## Calculated lattice parameter a and density for crystals of the WC type

This table gives calculated lattice parameter a and density for 9 crystals of the WC type. All values come from PET-OMat-S calculations that we run in UPET.

```
crystal,a (Å),density (g/cm³)
VS,3.16,5.175
VN,2.74,6.262
LiPd,2.80,6.655
ZrN,3.14,7.022
CoMo,2.70,9.758
HfS,3.39,10.204
AgAu,2.94,14.165
AuPd,2.86,15.139
RuOs,2.74,17.223
```

HfS has the largest lattice parameter a in the table (3.39 Å), and CoMo has the smallest lattice parameter a (2.70 Å). Sorting the crystals by density does not bring the lattice parameter a into any clear order.